### Calculated gap between filled and empty levels and maximum shift of a host atom of point defects in crystals that contain tin

The table below gathers 10 point defects in crystals that contain tin and gives their gap between filled and empty levels and maximum shift of a host atom, all calculated with PBE in VASP 6.6.1.

| crystal | crystal structure | defect | gap between filled and empty levels (eV) | max. shift of a host atom (Å) |
|---|---|---|---|---|
| Si10GeSn | Cm | Ge interstitial, cell of 37 atoms | 0.00 | 0.16 |
| Cu2ZnSnSe4 | I-42m | Cu vacancy, cell of 31 atoms | 0.00 | 0.12 |
| LiSn2SbO6 | R3 | Sn vacancy (site 1 of 2), cell of 29 atoms | 0.00 | 2.93 |
| Si3Sn | P3m1 | Si-on-Sn antisite, cell of 36 atoms | 0.12 | 0.19 |
| SiGeSn2O8 | Immm | O vacancy (next to 1 Ge and 2 Sn), cell of 23 atoms | 0.42 | 0.09 |
| Si5SnC6 | P3m1 | Sn interstitial, cell of 37 atoms | 0.42 | 1.50 |
| ZnCdSnO4 | Pmma | O vacancy (3-fold site), cell of 27 atoms | 0.60 | 0.23 |
| KSn2Br5 | I4/mcm | Sn vacancy, cell of 31 atoms | 0.82 | 1.13 |
| Zn2GeSnO6 | R3 | Sn-on-Ge antisite, cell of 40 atoms | 1.25 | 0.14 |
| Ba3Hf2SnO9 | P-3m1 | Hf-on-Ba antisite (site 1 of 2), cell of 30 atoms | 2.18 | 1.44 |

In this set of crystals, the gap between filled and empty levels does not appear to depend in any clear way on the maximum shift of a host atom. The O vacancy in SiGeSn2O8 has the smallest maximum shift of a host atom in the table (0.09 Å), and the Sn vacancy in LiSn2SbO6 the largest (2.93 Å). Among the 3 entries that contain germanium, the mean maximum shift of a host atom is 0.13 Å, while for the others it is 1.08 Å.